Formation energy and lattice parameter a of crystals of space group P6/mmm that contain bismuth: calculated values

Listed below are 7 crystals of space group P6/mmm that contain bismuth with their formation energy and lattice parameter a, calculated in SIESTA 5.4.2 at the PBEsol level. The mean atomic mass is taken from the formula, not calculated.

| crystal | formation energy (eV/atom) | mean atomic mass (u) | a (Å) |
|---|---|---|---|
| Mg2Bi | 0.008 | 85.9 | 5.08 |
| InBi2 | 0.017 | 177.6 | 5.65 |
| TlBi2 | -0.040 | 207.4 | 5.66 |
| ZnBi2 | 0.305 | 161.1 | 5.46 |
| In2Bi | 0.053 | 146.2 | 5.52 |
| Pb2Bi | 0.077 | 207.8 | 5.60 |
| Al2InBi3 | 0.172 | 132.6 | 5.57 |

Of all entries, TlBi2 has the largest lattice parameter a (5.66 Å) and Mg2Bi the smallest lattice parameter a (5.08 Å). In most cases, a larger lattice parameter a goes with a higher mean atomic mass. The tendency does not hold for Al2InBi3 compared with ZnBi2. Although the lattice parameter a of Al2InBi3 is larger, at 5.57 Å against 5.46 Å, its mean atomic mass of 132.6 u is lower than the 161.1 u of ZnBi2.